# A table of electron affinity and ionisation energy for films with (11-20) faces

Using CP2K with PBE, the electron affinity and ionisation energy of 19 films with (11-20) faces were calculated, and they are listed in the following table. The crystal structures had been relaxed with PBEsol before these calculations.

```
crystal            crystal structure    film  electron affinity (eV)  ionisation energy (eV)
Hg2SeS(11-20)                   P3m1   6.4 Å                   4.372                   5.609
Pb5TeSe2S2(11-20)               R-3m   4.3 Å                   3.218                   4.713
ScInN2(11-20)                   P3m1   7.1 Å                   3.192                   4.574
In3Sb2As(11-20)                 P3m1   9.0 Å                   3.898                   4.669
TiAlBi2O6(11-20)                 R-3   5.5 Å                   3.470                   3.548
NaCrSe2(11-20)                  R-3m   7.4 Å                   4.056                   4.157
Cd5Te2SeS2(11-20)                R3m   4.3 Å                   3.326                   5.450
ScAlO3(11-20)                    R3c   7.6 Å                   2.961                   6.685
In2AsP(11-20)                    R3m   4.2 Å                   3.634                   5.314
GaInAs2(11-20)                   R3m   6.2 Å                   4.491                   4.822
AlN(11-20)                  P6_3/mmc  16.5 Å                   2.494                   4.621
Si2GeC(11-20)                   P3m1   3.4 Å                   4.336                   4.890
AlGaCu2O4(11-20)               P-3m1   5.8 Å                   3.769                   4.686
BaAlSiH(11-20)                  P3m1   8.6 Å                   3.311                   3.793
InBP2(11-20)                     R3m   7.3 Å                   4.443                   5.053
CdPbSeS(11-20)                   R3m   6.3 Å                   3.745                   5.381
Si2Ge5C(11-20)                  P3m1   3.8 Å                   4.093                   4.733
GaIn2SbAs2(11-20)               P3m1   8.6 Å                   3.916                   4.735
BN(11-20)                   wurtzite  12.7 Å                   2.648                   6.701
```

In this table, the electron affinity and the ionisation energy show no clear relation. Although Cd5Te2SeS2(11-20) and BaAlSiH(11-20) are close in electron affinity (3.326 eV against 3.311 eV), their ionisation energies are clearly apart: 5.450 eV for Cd5Te2SeS2(11-20) and 3.793 eV for BaAlSiH(11-20).